The table lists the density, volume per atom and elastic constant C13 of 9 crystals of three elements, calculated with HSE12s in the unnamed code.

| crystal | structure | density (g/cm³) | volume per atom (Å³) | C13 (GPa) |
|---|---|---|---|---|
| TaNbGe | I4/mmm | 11.184 | 17.148 | 130 |
| HfTaGe | I4/mmm | 13.082 | 18.281 | 102 |
| Al3NiAg2 | P4/mmm | 6.604 | 14.893 | 82 |
| Sr2Ti2O5 | P4/mmm | 5.068 | 12.778 | 81 |
| Ti2Pb2O5 | P4/mmm | 7.894 | 13.793 | 57 |
| ScAgS2 | P-42_1m | 4.634 | 19.435 | 57 |
| YAgS2 | P-42_1m | 4.934 | 21.949 | 48 |
| LaZnSi | P6_3/mmc | 5.663 | 22.714 | 41 |
| SrIrAs | P6_3/mmc | 8.492 | 23.123 | 40 |

In most pairs of crystals, the one whose volume per atom is larger has the lower elastic constant C13. TaNbGe has a larger volume per atom than Sr2Ti2O5 (17.148 Å³ against 12.778 Å³), yet its elastic constant C13 is higher, at 130 GPa against 81 GPa. The tendency is also broken by HfTaGe and Ti2Pb2O5, since the larger volume per atom belongs to HfTaGe (18.281 Å³, against 13.793 Å³ for Ti2Pb2O5) while HfTaGe has the higher elastic constant C13 (102 GPa, against 57 GPa). The elastic constant C13 is highest for TaNbGe, with 130 GPa, and lowest for SrIrAs, with 40 GPa.